Crystals that contain aluminium, calculated volume per atom and density

The table below lists volume per atom and density for 17 crystals that contain aluminium, calculated with PET-OMat-S+D3(BJ) in UPET 0.3.1. Mean atomic mass is taken from the formula and is not an output of the calculations.

| crystal | mean atomic mass (u) | volume per atom (Å³) | density (g/cm³) |
|---|---|---|---|
| Al2In2SbAsP2 (Pm) | 67.78 | 25.519 | 4.4 |
| Al5AsP4 (I-4) | 33.37 | 20.723 | 2.7 |
| Sc5AlN6 (P31m) | 27.98 | 12.739 | 3.6 |
| AlGaO3 (C2/m) | 28.94 | 10.219 | 4.7 |
| AlGaCuAgTe4 (I-4) | 97.32 | 28.489 | 5.7 |
| AlInSbP (Cm) | 73.63 | 26.930 | 4.5 |
| ScAlIn2N4 (P2/m) | 44.70 | 11.252 | 6.6 |
| Al3GaAg4Te4Se4 (C2) | 88.03 | 27.138 | 5.4 |
| Al4Se3S (R3m) | 47.11 | 23.679 | 3.3 |
| Al6Se5S (Cm) | 49.07 | 23.986 | 3.4 |
| AlB7N8 (Cm) | 13.42 | 9.282 | 2.4 |
| AlIn3P4 (Cm) | 61.92 | 24.092 | 4.3 |
| AlBPN (P3m1) | 20.69 | 11.350 | 3.0 |
| GaAlP2 (P3m1) | 39.66 | 20.236 | 3.3 |
| Al2Ge4O11 (P-1) | 30.62 | 13.950 | 3.6 |
| AlInSe3 (R32) | 75.74 | 22.960 | 5.5 |
| AlGa2N3 (R3) | 34.74 | 11.132 | 5.2 |

In most pairs of crystals, the one with the larger volume per atom also has the higher mean atomic mass. Compare Al5AsP4 and ScAlIn2N4: Al5AsP4 has the larger volume per atom (20.723 Å³, 11.252 Å³), yet its mean atomic mass of 33.37 u is lower than that of ScAlIn2N4, 44.70 u. Another exception: Sc5AlN6 has a larger volume per atom than AlGa2N3 (12.739 Å³ versus 11.132 Å³), while its mean atomic mass is lower (27.98 u versus 34.74 u).